# Table of gap between filled and empty levels and maximum atomic spin moment for point defects in crystals that contain hafnium

For 14 point defects in crystals that contain hafnium, the table gives the gap between filled and empty levels and maximum atomic spin moment as calculated with PBEsol in the unnamed code.

| crystal | crystal structure | defect | gap between filled and empty levels (eV) | max. spin moment of an atom (μB) |
|---|---|---|---|---|
| ScHfTaO6 | P4_2nm | Hf vacancy, cell of 35 atoms | 0.00 | 0.92 |
| Zr2HfTiO8 | I-42m | V-doped, cell of 60 atoms | 0.65 | 0.86 |
| HfO2 | P4_2/nmc | 25% V | 0.00 | 0.77 |
| Hf2TiVO8 | Pm | O vacancy (site 1 of 8), cell of 23 atoms | 0.13 | 0.72 |
| ZrHfTi2O8 | Cm | V-doped, cell of 36 atoms | 0.14 | 0.70 |
| HfTiPb2O6 | Pmm2 | V-doped, cell of 40 atoms | 0.46 | 0.63 |
| La2MgHfO6 | P2_1/c | 4.17% N | 0.39 | 0.61 |
| ZrHf3O8 | Pmm2 | Hf vacancy (site 2 of 2), cell of 23 atoms | 0.00 | 0.59 |
| Zr2HfSnS2O6 | Fmm2 | Cu-doped, cell of 24 atoms | 0.24 | 0.50 |
| Hf2SiSnO8 | I-4m2 | Hf vacancy (4-fold site), cell of 23 atoms | 0.00 | 0.46 |
| HfTiV2O8 | Cm | V vacancy (5-fold site), cell of 35 atoms | 0.32 | 0.45 |
| ThHf2O6 | P-31m | Hf interstitial, cell of 28 atoms | 0.05 | 0.30 |
| Hf2TiO6 | C222 | 12.5% Ag | 0.00 | 0.17 |
| ZrHfO4 | P-4m2 | 25% Bi | 0.09 | 0.12 |

In this table, the gap between filled and empty levels and the maximum atomic spin moment are not related in any clear way.